### Crystals of space group P4/m: volume per atom, lattice parameter c and elastic constant C33

The following values of the volume per atom, lattice parameter c and elastic constant C33 refer to 9 crystals of space group P4/m and were obtained from SevenNet-0 calculations performed with SevenNet 0.13.0. The mean atomic mass is included for reference. It is derived from the composition, not calculated.

```
crystal     volume per atom (Å³)   c (Å)  mean atomic mass (u)  C33 (GPa)
La4InGe4Sn                 26.67  4.5344                   108       83.8
La4InSi4Sn                 25.47  4.5161                    90      104.1
In5Ni4Cu                   15.85  3.0351                    87      131.8
HfSnPb2O6                  14.09  4.1923                    81      302.6
Sr2HfSnO6                  13.89  4.1756                    57      308.7
Sr2HfTiO6                  13.14  4.0895                    50      336.8
Al5Ni4Cu                   12.30  2.8415                    43      202.9
Al5Co4Ni                   11.71  2.8536                    43      234.3
MnFeMo4B4                  10.53  3.1694                    54      361.4
```

A tendency can be seen for the volume per atom to be smaller in those crystals whose elastic constant C33 is higher. The tendency does not hold for HfSnPb2O6 and Al5Ni4Cu. With an elastic constant C33 of 302.6 GPa, HfSnPb2O6 exceeds Al5Ni4Cu (202.9 GPa) in this respect, but its volume per atom of 14.09 Å³ is larger than that of Al5Ni4Cu, which is 12.30 Å³. At the upper end of the elastic constant C33 values stands MnFeMo4B4, with 361.4 GPa. At the lower end stands La4InGe4Sn, with 83.8 GPa.